Using VASP with mBJ, we computed the minimum direct gaps of 18 crystals of space group Amm2, and the table reports the results. Prior to these calculations, the structures were relaxed with r2SCAN. The mean atomic mass needs no calculation, since it follows from the chemical formula alone.

| crystal | minimum direct gap (eV) | mean atomic mass (u) |
|---|---|---|
| MgSiAs2O8 | 4.053 | 27.52 |
| Sc3Al2InN6 | 2.558 | 32.31 |
| YScAlN3 | 1.310 | 33.81 |
| BaSrTi2O6 | 3.096 | 41.67 |
| K3TaNb2O9 | 3.245 | 41.87 |
| Ba2SrTi3O9 | 3.231 | 43.32 |
| CaTi2PbO6 | 3.253 | 43.90 |
| BaTiO3 | 3.620 | 46.64 |
| BaCaSn2O6 | 3.257 | 51.08 |
| Sr2TiPbO6 | 2.754 | 52.63 |
| Ba3SrZr2O8 | 4.082 | 57.86 |
| Ba2HfTiO6 | 3.909 | 59.70 |
| Ba2TiPbO6 | 2.004 | 62.57 |
| NbAlPb2O6 | 1.919 | 63.03 |
| NbSn2BiO6 | 3.245 | 63.53 |
| PbZrO3 | 3.974 | 69.28 |
| BaHf2PbO6 | 5.004 | 79.75 |
| NbPb2BiO6 | 2.565 | 81.23 |

The minimum direct gap ranges from 1.310 eV for YScAlN3 to 5.004 eV for BaHf2PbO6. For these crystals, knowing the minimum direct gap says little about the mean atomic mass.